# Calculated maximum shift of a host atom and outward shift of the neighbours for point defects in crystals that contain indium

Calculations with PBEsol in Quantum ESPRESSO give the maximum shift of a host atom and outward shift of the neighbours shown here. The set holds 14 point defects in crystals that contain indium.

```
crystal	crystal structure	defect	max. shift of a host atom (Å)	mean outward shift of neighbours (Å)
In4SbP3	I-42m	P vacancy (site 2 of 2), cell of 31 atoms	0.798	-0.137
GaIn4As3P2	R3m	In vacancy (site 4 of 4), cell of 29 atoms	0.504	-0.289
GaIn4As5	R3m	In vacancy (site 1 of 4), cell of 29 atoms	0.488	-0.395
In4As3P	R3m	In vacancy (site 4 of 4), cell of 31 atoms	0.456	-0.346
Ga5InP6	Pmm2	P vacancy (site 2 of 4), cell of 23 atoms	0.425	-0.198
AlGaIn2O6	Cm	O vacancy (site 1 of 6), cell of 29 atoms	0.225	-0.219
YInTeSe	R3m	Y-on-In antisite, cell of 28 atoms	0.212	-0.174
GaInN2	P3m1	In vacancy, cell of 35 atoms	0.197	0.062
Sc2InN3	I4/mmm	Sc vacancy, cell of 29 atoms	0.194	0.170
Sc5AlInN7	Cm	Sc vacancy (site 4 of 5), cell of 27 atoms	0.183	0.126
CaIn2	P6_3/mmc	Ca vacancy, cell of 35 atoms	0.132	-0.065
Y2InN3	I4/mmm	N vacancy (next to 4 In and 2 Y), cell of 29 atoms	0.130	0.021
Sc3InN4	I4/mmm	Sc-on-In antisite, cell of 32 atoms	0.061	-0.058
InAg3	P-3m1	Ag vacancy (next to 12 Ag), cell of 35 atoms	0.059	-0.030
```

There is a tendency here. Crystals with a larger outward shift of the neighbours mostly show a smaller maximum shift of a host atom. The Sc vacancy in Sc2InN3 goes against this. Its outward shift of the neighbours is larger than that of the Sc-on-In antisite in Sc3InN4, 0.170 Å against -0.058 Å. Yet its maximum shift of a host atom is larger: 0.194 Å against 0.061 Å.